## Point defects in crystals that contain strontium: gap between filled and empty levels and change in volume per atom

The table below holds 9 point defects in crystals that contain strontium. Its columns give the gap between filled and empty levels and change in volume per atom. The values come from calculations with r2SCAN+rVV10 in the unnamed code.

| crystal | crystal structure | defect | gap between filled and empty levels (eV) | change in volume (%) |
|---|---|---|---|---|
| SrBi2O4 | C2/m | 12.5% S | 2.86 | 12.8 |
| SrO2 | Cmcm | 25% Ba | 2.83 | 6.0 |
| Sr3MoO6 | P2_1/c | Se-doped, cell of 40 atoms | 2.04 | 2.6 |
| SrTiO3 | I4/mcm | 25% Bi | 0.00 | 1.4 |
| BaSrTi2O6 | P4mm | Pb-doped, cell of 40 atoms | 2.25 | 0.5 |
| SrYCuSe3 | Cmcm | Zn-doped, cell of 36 atoms | 0.00 | 0.5 |
| SrHBr | P4/nmm | S-doped, cell of 48 atoms | 0.86 | −0.3 |
| SrLiTiH6 | F-43m | Zn-doped, cell of 36 atoms | 0.00 | −1.3 |
| Sr4SnO6 | R-3c | Ge-doped, cell of 44 atoms | 3.62 | −1.5 |

There is no clear tendency linking the gap between filled and empty levels to the change in volume per atom here. The gap between filled and empty levels of SrBi2O4 with 12.5% S is 2.86 eV, and that of SrO2 with 25% Ba is 2.83 eV. These are close. The change in volume per atom is not: 12.8 % for SrBi2O4 with 12.5% S, 6.0 % for SrO2 with 25% Ba.